I calculated the outward shift of the neighbours, defect formation energy and maximum shift of a host atom of 18 point defects in crystals that contain arsenic with PET-OMat-S, using UPET, and collected the results in the table below.

```
crystal	crystal structure	defect	mean outward shift of neighbours (Å)	defect formation energy (eV)	max. shift of a host atom (Å)
In2AsP	Pm	In-on-P antisite (site 2 of 3), cell of 24 atoms	0.189	2.003	0.219
AlInSbAs	R3m	Sb-on-As antisite, cell of 28 atoms	0.138	0.470	0.167
GaAlAs2	R3m	As-on-Al antisite, cell of 28 atoms	0.135	2.183	0.143
Al2AsP	P-4m2	As-on-Al antisite, cell of 32 atoms	0.131	2.297	0.166
Ga3AlAs4	Amm2	As-on-Ga antisite (site 1 of 2), cell of 32 atoms	0.117	1.837	0.124
AlGa3AsP3	R3m	Ga-on-P antisite, cell of 32 atoms	0.087	2.579	0.147
AlGa5As6	P3m1	Al-on-As antisite (site 2 of 6), cell of 36 atoms	0.022	2.218	0.040
Ta2Nb2AsP3	Cm	P vacancy (site 3 of 3), cell of 23 atoms	0.014	4.361	0.067
AlGa2As2P	Imm2	Ga-on-Al antisite, cell of 30 atoms	0.008	0.355	0.012
Ga2InAs3	P3m1	Ga-on-As antisite (next to 3 Ga and 1 In), cell of 24 atoms	-0.011	1.636	0.051
NiPdAs	P-62m	Ni vacancy, cell of 26 atoms	-0.026	0.447	0.060
In4SbAs2P	Cmmm	P-on-In antisite (next to 2 As, 2 P and 2 Sb), cell of 32 atoms	-0.073	0.332	0.323
AlAs	wurtzite	Al vacancy, cell of 47 atoms	-0.192	2.965	0.215
InAs	Imm2	In vacancy, +2.25% biaxial strain in the (110) plane, cell of 31 atoms	-0.193	2.797	0.219
AlGaSbAs	P3m1	Ga vacancy, cell of 35 atoms	-0.195	2.675	0.389
AlIn2SbAs2	P3m1	Sb vacancy, cell of 23 atoms	-0.202	1.381	0.583
In3SbAs2	P3m1	Sb vacancy, cell of 23 atoms	-0.216	1.724	0.405
Si2AsP	–	As vacancy (site 3 of 3), sheet, cell of 35 atoms	-0.305	2.426	0.748
```

The defect formation energy ranges from 0.332 eV for the P-on-In antisite in In4SbAs2P up to 4.361 eV for the P vacancy in Ta2Nb2AsP3. The defect formation energy and the maximum shift of a host atom appear unrelated in this set of crystals.

All defects I list are neutral. Their energies assume that atoms are exchanged with the pure elements.